Table of density, mean nearest-neighbour distance and band gap for crystals of space group Cmcm

What follows are calculated density, mean nearest-neighbour distance and band gap for 9 crystals of space group Cmcm. I did the calculations in the unnamed code at the PBE level.

| crystal | density (g/cm³) | mean nearest-neighbour distance (Å) | band gap (eV) |
|---|---|---|---|
| TaPO4 | 6.753 | 1.641 | 0.00 |
| MgSeO4 | 3.627 | 1.725 | 3.03 |
| Cu2O | 5.746 | 1.876 | 0.47 |
| KTaO3 | 4.340 | 2.040 | 4.14 |
| Cu2S | 5.226 | 2.220 | 0.00 |
| Cu2Se | 6.158 | 2.350 | 0.00 |
| FeNi6Pt | 10.697 | 2.508 | 0.00 |
| Cu2Te | 6.625 | 2.519 | 0.00 |
| Pd2Pt | 14.688 | 2.775 | 0.00 |

I see a general trend: a larger band gap usually comes with a lower density. One case that goes against this is Cu2O and Cu2S: Cu2O has the larger band gap of the two (0.47 eV against 0.00 eV), yet its density of 5.746 g/cm³ is higher than the 5.226 g/cm³ of Cu2S. The spread in density is set by Pd2Pt, at 14.688 g/cm³, and MgSeO4, at 3.627 g/cm³. I don't see a consistent direction for the density down the group: Cu2O 5.746 g/cm³, Cu2S 5.226 g/cm³, Cu2Se 6.158 g/cm³, Cu2Te 6.625 g/cm³.